The minimum direct gaps given here for 8 crystals that contain sulfur come from PBEsol calculations in SIESTA. The crystal structures were relaxed beforehand with LDA. Unlike the other columns, the mean atomic mass comes from the formula alone.

```
crystal,structure,mean atomic mass (u),minimum direct gap (eV)
MgS,P6_3mc,28.2,3.54
MgZn2S3,Cc,41.9,2.79
Zn3SeS2,Imm2,56.5,2.21
In2S3,I4_1/amd,65.2,1.14
BaSnS2,P2_1/c,80.0,1.75
Ge5Te4S,Cm,90.6,0.33
Au4S3O3,C2,93.2,0.58
Pb2SeS,C2/m,131.4,0.18
```

Of these crystals, MgS has the largest minimum direct gap, at 3.54 eV, and Pb2SeS the smallest minimum direct gap, at 0.18 eV. The minimum direct gap mostly falls as the mean atomic mass rises, being smaller in crystals whose mean atomic mass is higher. BaSnS2 is an exception: its mean atomic mass is higher than that of In2S3 (80.0 u against 65.2 u), yet its minimum direct gap is larger (1.75 eV against 1.14 eV).